The net spin moment per atom, mean nearest-neighbour distance and formation energy of crystals that contain copper

The table lists the net spin moment per atom, mean nearest-neighbour distance and formation energy of 9 crystals that contain copper, calculated with HSE06 in the unnamed plane-wave code.

```
crystal       structure  net moment per atom (μB)  mean nearest-neighbour distance (Å)  formation energy (eV/atom)
CuWO4              P2/c                     0.167                                 1.85                       -1.64
AlNi2Cu3O6         C2/m                     0.167                                 1.85                       -1.33
Mn3CuO4            Fmmm                     1.250                                 1.93                       -1.32
NiCu3O4            Fmmm                     0.375                                 1.89                       -0.84
MgMnCu4Si2S8         Pm                     0.312                                 2.22                       -0.82
MnCu3Se2S2         Cmm2                     0.250                                 2.27                       -0.32
MnCuAgSiTe4         I-4                     0.625                                 2.60                       -0.32
FeCu3Se2S2         Cmm2                     0.375                                 2.30                       -0.30
MnAlCu2         Heusler                     1.045                                 2.60                       -0.21
```

In the table, the highest formation energy belongs to MnAlCu2 (-0.21 eV/atom) and the lowest formation energy to CuWO4 (-1.64 eV/atom). As a tendency, crystals whose mean nearest-neighbour distance is larger also have a higher formation energy. A counterexample is MnCuAgSiTe4, whose mean nearest-neighbour distance of 2.60 Å is larger than the 2.30 Å of FeCu3Se2S2, while its formation energy, -0.32 eV/atom, is lower than the -0.30 eV/atom found for FeCu3Se2S2. Averaged over the 4 crystals that contain oxygen, the formation energy is -1.28 eV/atom, against -0.39 eV/atom for the rest.